For 11 crystals of space group R-3m, minimum direct gap and basal-plane thermal expansion coefficient at 300 K were calculated with LDA, using VASP. The results are tabulated below.

<table>
<tr><th>crystal</th><th>minimum direct gap (eV)</th><th>basal-plane thermal expansion coefficient at 300 K (×10⁻⁶/K)</th></tr>
<tr><td>Ca2AsI</td><td>1.54</td><td>16</td></tr>
<tr><td>Ca2PI</td><td>1.61</td><td>15</td></tr>
<tr><td>NaYSe2</td><td>2.58</td><td>13</td></tr>
<tr><td>Sr2NCl</td><td>1.63</td><td>13</td></tr>
<tr><td>Ba2NCl</td><td>0.73</td><td>13</td></tr>
<tr><td>NaYS2</td><td>2.86</td><td>12</td></tr>
<tr><td>ZnGeN2</td><td>1.05</td><td>11</td></tr>
<tr><td>CdGeN2</td><td>1.22</td><td>10</td></tr>
<tr><td>NaInO2</td><td>2.23</td><td>9</td></tr>
<tr><td>NaCoO2</td><td>0.91</td><td>6</td></tr>
<tr><td>CuScO2</td><td>2.19</td><td>5</td></tr>
</table>

Of all entries, Ca2AsI shows the largest basal-plane thermal expansion coefficient at 300 K (16 ×10⁻⁶/K) and CuScO2 the smallest (5 ×10⁻⁶/K). The table gives no clear connection between basal-plane thermal expansion coefficient at 300 K and minimum direct gap. Mean basal-plane thermal expansion coefficient at 300 K: 7 ×10⁻⁶/K for the 3 crystals that contain oxygen, 13 ×10⁻⁶/K for the rest.